Table of defect formation energy and gap between filled and empty levels for point defects in crystals that contain platinum

Listed here are 8 point defects in crystals that contain platinum together with their defect formation energy and gap between filled and empty levels, which were obtained from PBE+D3(BJ) calculations in VASP.

```
crystal     crystal structure                                      defect  defect formation energy (eV)  gap between filled and empty levels (eV)
Hf2Pt2SeS7                 Cm   S vacancy (site 3 of 7), cell of 23 atoms                           1.9                                       0.4
PtSnS4                   P2/m         Pt-on-Sn antisite, cell of 24 atoms                           0.3                                       0.8
PtSeS                    P3m1  Se vacancy (site 2 of 2), cell of 23 atoms                           2.0                                       0.0
HfPtSe2S2                  Pm                Hf vacancy, cell of 23 atoms                           7.1                                       0.0
PtSnSe2S2                  Pm         Sn-on-Pt antisite, cell of 24 atoms                           0.0                                       0.3
Pt2SnS6                 P-3m1          S-on-Sn antisite, cell of 36 atoms                           2.7                                       0.3
PtSn3S8                  C2/m  Sn vacancy (site 1 of 2), cell of 23 atoms                           3.4                                       1.0
PtSn3Se8                 P2/m           Li interstitial, cell of 25 atoms                          -1.5                                       0.0
```

Averaged over the 5 entries that contain selenium, the gap between filled and empty levels is 0.1 eV, whereas the remaining crystals average 0.7 eV. Here the gap between filled and empty levels and the defect formation energy appear to be largely unrelated. Defect energies are for neutral defects, with atoms exchanged with the pure elements.